# Band gap, electron affinity and ionisation energy for sheets that contain tellurium

This table lists band gap, electron affinity and ionisation energy for 8 sheets that contain tellurium. All values were calculated with LDA in VASP. The crystal structures were relaxed with rev-vdW-DF2 before these calculations.

```
crystal              form  band gap (eV)  electron affinity (eV)  ionisation energy (eV)
WMoTe4           2 layers          1.007                   4.018                   5.024
Ge4Te2SeS        2 layers          0.577                   4.083                   4.660
MoTe2            2 layers          0.975                   4.121                   5.095
GeBiSbTe4    single layer          0.855                   4.410                   5.265
Ge2Bi3SbTe8  single layer          0.880                   4.431                   5.310
GeBi2Te4     single layer          0.928                   4.470                   5.398
GeSnBi4Te8       2 layers          0.492                   4.637                   5.128
SnBiSbTe4        2 layers          0.384                   4.649                   5.033
```

Where the band gap is larger, the electron affinity is usually smaller. GeBi2Te4 and Ge4Te2SeS run against this tendency. The band gap of GeBi2Te4 is larger, at 0.928 eV against 0.577 eV. Yet its electron affinity is larger, at 4.470 eV against 4.083 eV.